Table of minimum optical phonon frequency and minimum direct gap for crystals of three elements

This entry gives the calculated minimum optical phonon frequency and minimum direct gap for 7 crystals of three elements, obtained with PBEsol in VASP 6.6.1. The mean atomic mass listed here derives from the formula and needs no calculation.

```
crystal,structure,mean atomic mass (u),min. optical phonon at Γ (cm⁻¹),minimum direct gap (eV)
AlIn3As4,I-42m,83.9,54.8,0.16
Ga2HgTe4,I-4,121.5,42.2,0.72
SnCN2,R-3m,39.7,11.4,1.42
Sr2PbO4,I4/mmm,63.8,-65.0,1.80
MgHfN2,I-42d,57.7,157.4,2.52
RbYO2,R-3m,51.6,75.7,3.73
K2CO3,P6_3/mcm,23.0,60.0,4.27
```

Of all entries, K2CO3 has the largest minimum direct gap (4.27 eV) and AlIn3As4 the smallest minimum direct gap (0.16 eV). As a rule, the mean atomic mass is lower where the minimum direct gap is larger, with some exceptions.

Against the trend, the mean atomic mass of MgHfN2 is higher than that of SnCN2, 57.7 u against 39.7 u, although its minimum direct gap is larger, 2.52 eV against 1.42 eV. A mean minimum direct gap of 3.27 eV holds for the 3 crystals that contain oxygen, against 1.21 eV for the rest.

In the phonon table, a minus sign denotes an imaginary frequency. The presence of one means that the structure does not remain stable in this form.